Computed mean nearest-neighbour distance and density for a set of crystals of space group P-31m

The following table contains calculated values of mean nearest-neighbour distance and density for 14 crystals of space group P-31m. The calculations were carried out in VASP with r2SCAN. Unlike the other values, the mean atomic mass is not a calculated result. It is taken from the formula.

```json
[
  {"crystal": "LaCrTeO6", "mean nearest-neighbour distance (Å)": 2.0105, "mean atomic mass (u)": 46.06, "density (g/cm³)": 5.5},
  {"crystal": "CaTa2O6", "mean nearest-neighbour distance (Å)": 2.0373, "mean atomic mass (u)": 55.33, "density (g/cm³)": 6.9},
  {"crystal": "MgW2O6", "mean nearest-neighbour distance (Å)": 1.9935, "mean atomic mass (u)": 54.22, "density (g/cm³)": 8.1},
  {"crystal": "Zr10AlGaPb6", "mean nearest-neighbour distance (Å)": 2.8936, "mean atomic mass (u)": 125.12, "density (g/cm³)": 9.3},
  {"crystal": "Nb6C5N", "mean nearest-neighbour distance (Å)": 2.2273, "mean atomic mass (u)": 52.62, "density (g/cm³)": 7.9},
  {"crystal": "SrRu2O6", "mean nearest-neighbour distance (Å)": 1.9993, "mean atomic mass (u)": 42.86, "density (g/cm³)": 5.2},
  {"crystal": "SrBi2Se6", "mean nearest-neighbour distance (Å)": 2.7348, "mean atomic mass (u)": 108.82, "density (g/cm³)": 5.7},
  {"crystal": "Zr10SiSb6As", "mean nearest-neighbour distance (Å)": 2.8366, "mean atomic mass (u)": 96.99, "density (g/cm³)": 7.6},
  {"crystal": "Mn6O", "mean nearest-neighbour distance (Å)": 1.9519, "mean atomic mass (u)": 49.38, "density (g/cm³)": 8.3},
  {"crystal": "MgZn5Te6", "mean nearest-neighbour distance (Å)": 2.8783, "mean atomic mass (u)": 93.07, "density (g/cm³)": 6.4},
  {"crystal": "PdAs2O6", "mean nearest-neighbour distance (Å)": 1.8830, "mean atomic mass (u)": 39.14, "density (g/cm³)": 6.2},
  {"crystal": "Ag5Pb2O6", "mean nearest-neighbour distance (Å)": 2.1686, "mean atomic mass (u)": 80.75, "density (g/cm³)": 8.8},
  {"crystal": "SrGeTeS6", "mean nearest-neighbour distance (Å)": 2.5142, "mean atomic mass (u)": 53.36, "density (g/cm³)": 3.5},
  {"crystal": "Nb6PC5", "mean nearest-neighbour distance (Å)": 2.2503, "mean atomic mass (u)": 54.04, "density (g/cm³)": 7.5}
]
```

When the crystals are compared in pairs, the one with the higher mean atomic mass usually also has the larger mean nearest-neighbour distance. The trend does not hold everywhere. Compared with SrGeTeS6, CaTa2O6 has a higher mean atomic mass (55.33 u against 53.36 u), but its mean nearest-neighbour distance is smaller (2.0373 Å against 2.5142 Å). The largest mean nearest-neighbour distance in the table is found for Zr10AlGaPb6 (2.8936 Å), and the smallest mean nearest-neighbour distance for PdAs2O6 (1.8830 Å).